The table listed the maximum atomic spin moment and density of states near the Fermi level of 6 point defects in crystals that contain iron, calculated with r2SCAN in VASP 6.6.1.

| crystal | crystal structure | defect | max. spin moment of an atom (μB) | DOS within 0.4 eV of the Fermi level (states/eV per atom) |
|---|---|---|---|---|
| Fe | fcc | Pt-doped, cell of 27 atoms | 2.91 | 0.89 |
| Al3Fe5 | Im-3m | Fe-on-Al antisite, cell of 32 atoms | 2.74 | 0.73 |
| Fe7Pt | Im-3m | Fe vacancy (next to 6 Fe and 2 Pt), cell of 31 atoms | 2.97 | 0.55 |
| FeCo2Ge | Heusler | 25% Ni | 3.08 | 0.45 |
| FeCo | CsCl type | Cd-doped, cell of 32 atoms | 3.05 | 0.34 |
| Ba2NbFeO6 | P4/mmm | Cu interstitial, cell of 31 atoms | 3.92 | 0.17 |

The table showed a tendency for crystals of higher density of states near the Fermi level to have a smaller maximum atomic spin moment. Compared with the Fe-on-Al antisite in Al3Fe5, Pt-doped Fe had a higher density of states near the Fermi level, 0.89 states/eV per atom against 0.73 states/eV per atom, but a larger maximum atomic spin moment, 2.91 μB against 2.74 μB, contrary to the tendency.